Calculated change in volume per atom, substitution energy and distance to the site's neighbours of arsenic-doped crystals that contain phosphorus

This table gives 12 arsenic-doped crystals that contain phosphorus and their change in volume per atom, substitution energy and distance to the site's neighbours. All values come from PET-OMat-S calculations run in UPET 0.3.1.

```
crystal,crystal structure,defect,change in volume (%),substitution energy (eV),mean distance to neighbours (Å)
Zr2Ge2PCl,P4mm,"As-doped, cell of 24 atoms",0.234,-0.156,2.766
Al3In3Sb4P2,P3m1,"As-doped, cell of 36 atoms",0.613,-0.095,2.703
Al2In2SbP3,Pm,"As-doped, cell of 32 atoms",0.758,0.103,2.565
CdGeP2,I-42d,"As-doped, cell of 32 atoms",0.824,0.111,2.553
BaPd2P2,Fmmm,"As-doped, cell of 30 atoms",0.521,0.117,2.535
Au2P3,C2/m,"As-doped, cell of 30 atoms",0.948,0.157,2.383
Mg3P2,Ia-3,"As-doped, cell of 40 atoms",0.604,0.180,2.649
AlGa3P4,P-4m2,"As-doped, cell of 32 atoms",0.803,0.233,2.455
Pd8PI,P-4,"As-doped, cell of 40 atoms",0.674,0.794,2.467
MnNiP,P-62m,"As-doped, cell of 27 atoms",1.823,0.969,2.472
NiSi3P4,I-42m,"As-doped, cell of 32 atoms",1.344,1.309,2.412
NiWP,P-62m,"As-doped, cell of 27 atoms",1.182,1.416,2.287
```

Most crystals with a larger change in volume per atom show a smaller distance to the site's neighbours. As-doped CdGeP2 and As-doped Pd8PI are an exception. As-doped CdGeP2 has the larger change in volume per atom (0.824 % against 0.674 %). Yet its distance to the site's neighbours is larger, at 2.553 Å against 2.467 Å.